**Point defects in crystals that contain palladium: distance to the site's neighbours, change in volume per atom and density of states near the Fermi level**

For 7 point defects in crystals that contain palladium, the distance to the site's neighbours, change in volume per atom and density of states near the Fermi level were computed at the optB88-vdW level in CP2K and are listed here.

| crystal | crystal structure | defect | mean distance to neighbours (Å) | change in volume (%) | DOS within 0.4 eV of the Fermi level (states/eV per atom) |
|---|---|---|---|---|---|
| LaPd2Si2 | I4/mmm | 10% Al, +1.5% biaxial strain in the (001) plane | 2.5406 | 0.562 | 0.54 |
| PdTeSe | P3m1 | C-doped, cell of 27 atoms | 2.0680 | -1.271 | 0.50 |
| Pd4Pt2Si3 | Amm2 | 16.7% Sb | 2.6972 | 5.652 | 0.24 |
| PdAs2 | Pa-3 | Cu-doped, cell of 24 atoms | 2.5353 | -0.257 | 0.34 |
| Pd | fcc | W-doped, cell of 27 atoms | 2.7436 | -0.280 | 1.46 |
| Ti3PdSi4 | Pm | 12.5% Bi | 2.9379 | 7.875 | 0.60 |
| In3Pd2 | P-3m1 | 11.1% Pb | 2.9288 | 3.233 | 0.31 |

As a tendency, a larger distance to the site's neighbours went with a larger change in volume per atom in this table. W-doped Pd and LaPd2Si2 with 10% Al went against the tendency. The distance to the site's neighbours was larger for W-doped Pd (2.7436 Å) than for LaPd2Si2 with 10% Al (2.5406 Å), while the change in volume per atom of W-doped Pd (-0.280 %) was smaller than that of LaPd2Si2 with 10% Al (0.562 %). The distance to the site's neighbours hardly separated Ti3PdSi4 with 12.5% Bi (2.9379 Å) from In3Pd2 with 11.1% Pb (2.9288 Å). The change in volume per atom did: 7.875 % for Ti3PdSi4 with 12.5% Bi, 3.233 % for In3Pd2 with 11.1% Pb. Averaged over the 3 crystals that contain silicon, the change in volume per atom was 4.696 %. For the remaining crystals the mean was 0.356 %.